**A table of maximum gap near the Fermi level and maximum atomic spin moment for point defects in crystals that contain zirconium**

Consider the 9 point defects in crystals that contain zirconium in the table below, whose maximum gap near the Fermi level and maximum atomic spin moment have been obtained from PBE calculations run in VASP.

```
crystal     crystal structure                            defect  max. gap near the Fermi level (eV)  max. spin moment of an atom (μB)
Zr2SiSnO8               I-4m2        Al-doped, cell of 48 atoms                                3.24                             0.125
ZrTiPb2O6                Pmm2                            25% Bi                                2.38                             0.396
BaSrZr2O6               I-42m                           8.33% N                                2.44                             0.489
ZrTi2Pb3O9               Pmm2                           11.1% N                                1.50                             0.450
Ba2ZrPbO6              P4/mmm        Al-doped, cell of 40 atoms                                1.12                             0.112
ZrZnF6                  Fm-3m  F interstitial, cell of 33 atoms                                5.64                             0.435
Ba2ZrSnO6               Fm-3m         V-doped, cell of 40 atoms                                1.94                             0.984
ZrHfTi2O8                Pmm2         P-doped, cell of 24 atoms                                0.77                             0.342
ZrHfO4                  P-4m2                           12.5% F                                3.12                             0.266
```

The maximum atomic spin moment does not follow the maximum gap near the Fermi level in any obvious way here. Among the crystals, 3 contain titanium. Their mean maximum gap near the Fermi level is 1.55 eV, against 2.92 eV for the others.